Each row of the table is one of 14 crystals of the Cu3Au type. The columns give elastic constant C44 and mean nearest-neighbour distance, calculated with LDA and the program GPAW.

| crystal | C44 (GPa) | mean nearest-neighbour distance (Å) |
|---|---|---|
| BaIn3 | 28.3 | 3.42 |
| Ag3Sn | 34.7 | 2.91 |
| Al3Rh | 51.2 | 2.70 |
| Ag3Au | 57.0 | 2.84 |
| Mg3Ni | 59.5 | 2.85 |
| TaHg3 | 65.0 | 2.99 |
| Ti3Hg | 72.2 | 2.85 |
| Pd3Pb | 72.8 | 2.83 |
| LuPd3 | 95.7 | 2.81 |
| InPt3 | 99.1 | 2.80 |
| Ni3Sn | 116.2 | 2.57 |
| AgMo3 | 170.3 | 2.77 |
| TiRh3 | 196.7 | 2.67 |
| TaRh3 | 217.1 | 2.70 |

A tendency appears when we sort by the elastic constant C44. As the elastic constant C44 becomes higher, the mean nearest-neighbour distance mostly becomes smaller. An example against the trend is Pd3Pb compared with Al3Rh. With 72.8 GPa against 51.2 GPa, Pd3Pb has the higher elastic constant C44. Its mean nearest-neighbour distance, however, is larger: 2.83 Å against 2.70 Å. We now average the elastic constant C44 over two groups. For the 3 crystals that contain rhodium, the mean is 155.0 GPa. For all others it is 79.2 GPa.